Calculated volume per atom and density of crystals of space group R-3m that contain molybdenum

Below are 13 crystals of space group R-3m that contain molybdenum with their volume per atom and density, as calculated using CP2K 2026.2 with PBE. No calculation is behind the mean atomic mass. It is fixed by the formula.

```
crystal,volume per atom (Å³),mean atomic mass (u),density (g/cm³)
TaMo2B6,8.970,48.6,9.003
NaMoO2,10.545,37.7,5.942
ZrMoC2,11.631,52.8,7.538
CoMoSi4,14.318,44.5,5.165
NiMoSi4,14.616,44.5,5.055
FeMo3,14.657,85.9,9.734
CoMo3,14.662,86.7,9.819
TiMo3,15.863,83.9,8.786
NbMo3,16.261,95.2,9.720
TiMo,16.313,71.9,7.320
WMo4,16.400,113.5,11.495
ZrMoSi2,17.455,60.8,5.787
ZrMoGe2,18.816,83.1,7.335
```

At the top of the density range sits WMo4 with 11.495 g/cm³. At the bottom is NiMoSi4 with 5.055 g/cm³. Mean atomic mass and density tend to rise together here, with some exceptions. Against the tendency, TiMo shows a higher mean atomic mass than TaMo2B6 (71.9 u vs. 48.6 u), while its density is lower (7.320 g/cm³ vs. 9.003 g/cm³). TiMo is less dense than TaMo2B6 even though its atoms are heavier. The reason is that they take up more room: 16.313 Å³ per atom against 8.970 Å³.